Calculations with PBEsol in VASP yield the surface energy, work function and mean nearest-neighbour distance of 7 films with (100) faces that contain silicon, which the table collects.

```
crystal	crystal structure	film	surface energy (J/m²)	work function (eV)	mean nearest-neighbour distance (Å)
MoSiO4(100)	Cmmm	12.7 Å	1.22	5.807	1.816
Ni6SiSe2(100)	I4mm	3.5 Å	1.48	4.749	2.272
Ni7RuSi4(100)	C2/m	15.2 Å	2.20	4.473	2.303
NiRuSiGe(100)	P2_1	13.9 Å	2.26	4.335	2.360
HfTiSi2(100)	Pmn2_1	5.5 Å	2.13	4.009	2.476
WMoSi4(100)	C2/m	7.8 Å	2.68	4.529	2.535
NdAu2Si2(100)	I4/mmm	4.3 Å	1.25	4.167	2.608
```

No crystal here exceeds MoSiO4(100) in work function, and none falls below HfTiSi2(100). The mean nearest-neighbour distance and the work function mostly move in opposite directions: crystals with a larger mean nearest-neighbour distance usually show a smaller work function. WMoSi4(100) and NiRuSiGe(100) depart from this pattern. The mean nearest-neighbour distance is larger for WMoSi4(100) (2.535 Å) than for NiRuSiGe(100) (2.360 Å), yet the work function of WMoSi4(100), at 4.529 eV, is larger than the 4.335 eV found for NiRuSiGe(100).